PBE calculations in VASP supplied the volumes per atom of the 21 crystals of space group P3m1 that contain carbon in the following table. The column of mean atomic mass derives from the formula alone, not from the calculations.

```
crystal      mean atomic mass (u)  volume per atom (Å³)
VAlC2                          25                  11.4
MoSi3C4                        29                  11.1
HfSi5C6                        33                  11.4
Si4GeC                         33                  17.5
NbSiC2                         36                  12.4
NbV2BC2                        38                  10.1
Sn3CO8                         41                  23.2
TaV4CN4                        45                   9.3
Ti4WMo3C4N4                    48                  10.3
TaNb3Si2C6                     49                  13.0
Ti4W3MoC4N4                    59                  10.3
AlWCO                          60                  11.9
Ti2AlW2C3                      66                  12.0
Zr5TaC4                        69                  15.5
HfVWC3                         75                  10.6
HfVC                           80                  13.6
TaWMoC3                        83                  10.7
ScTaInC                        88                  17.0
NbWC                           96                  13.3
Ta2WCN2                        98                  10.9
Ta2W3CN4                       98                  10.7
```

- Between volume per atom and mean atomic mass the table reveals no consistent trend.
- Sn3CO8 shows the largest volume per atom in the table (23.2 Å³), TaV4CN4 the smallest (9.3 Å³).
- MoSi3C4 and Ta2WCN2 have almost the same volume per atom (11.1 Å³ and 10.9 Å³) but a clearly different mean atomic mass (29 u and 98 u).
- Dividing the table by whether the crystals contain nitrogen gives a mean volume per atom of 10.3 Å³ for the 5 that do and 13.4 Å³ for those that do not.